I ran MACE-MPA-0 calculations in MACE 0.3.16 on 10 point defects in crystals that contain rhodium to get their defect formation energy, maximum shift of a host atom and outward shift of the neighbours. The table gives the results.

```
crystal     crystal structure                                             defect  defect formation energy (eV)  max. shift of a host atom (Å)  mean outward shift of neighbours (Å)
Al3NiPtRh                P4mm                       Ni vacancy, cell of 23 atoms                          1.17                           0.09                                   0.0
MgRh2O4                spinel                       Mg vacancy, cell of 27 atoms                          4.55                           0.13                                   0.1
Al3Rh2Ir                 Cmmm                Al-on-Ir antisite, cell of 24 atoms                          2.30                           0.11                                   0.1
Rh                        fcc                       Rh vacancy, cell of 26 atoms                          1.93                           0.02                                   0.0
YRh3C                   Pm-3m                        C vacancy, cell of 39 atoms                          0.07                           0.05                                   0.0
Al2RhRu                P4/mmm                       Ru vacancy, cell of 31 atoms                          1.81                           0.02                                   0.0
Rh3Pb2Se2                R-3m  Rh-on-Pb antisite (8-fold site), cell of 28 atoms                          1.95                           0.14                                  -0.1
TiAl8Cu2Rh               P422         Cu vacancy (site 1 of 2), cell of 23 atoms                          1.49                           0.06                                  -0.1
Pd2Rh               CdI2 type                Rh-on-Pd antisite, cell of 27 atoms                         -0.04                           0.02                                   0.0
LaRh3B2                P6/mmm                       Rh vacancy, cell of 35 atoms                          2.87                           0.10                                   0.0
```

Of all entries, the Mg vacancy in MgRh2O4 comes out with the highest defect formation energy (4.55 eV), while the Rh-on-Pd antisite in Pd2Rh has the lowest (-0.04 eV). Crystals with a higher defect formation energy mostly have a larger maximum shift of a host atom as well, though not without exceptions. The Rh vacancy in Rh does not fit this: its defect formation energy is higher than that of the Ni vacancy in Al3NiPtRh (1.93 eV against 1.17 eV), yet its maximum shift of a host atom is smaller (0.02 Å against 0.09 Å). The Ru vacancy in Al2RhRu and the C vacancy in YRh3C likewise break the pattern. Of the two, the Ru vacancy in Al2RhRu has the higher defect formation energy, 1.81 eV against 0.07 eV for the C vacancy in YRh3C. Even so, the maximum shift of a host atom I obtained for the Ru vacancy in Al2RhRu, 0.02 Å, is smaller than the 0.05 Å of the C vacancy in YRh3C. A similar defect formation energy does not mean a similar maximum shift of a host atom here: the Rh vacancy in Rh has 1.93 eV and 0.02 Å, the Rh-on-Pb antisite in Rh3Pb2Se2 has 1.95 eV and 0.14 Å.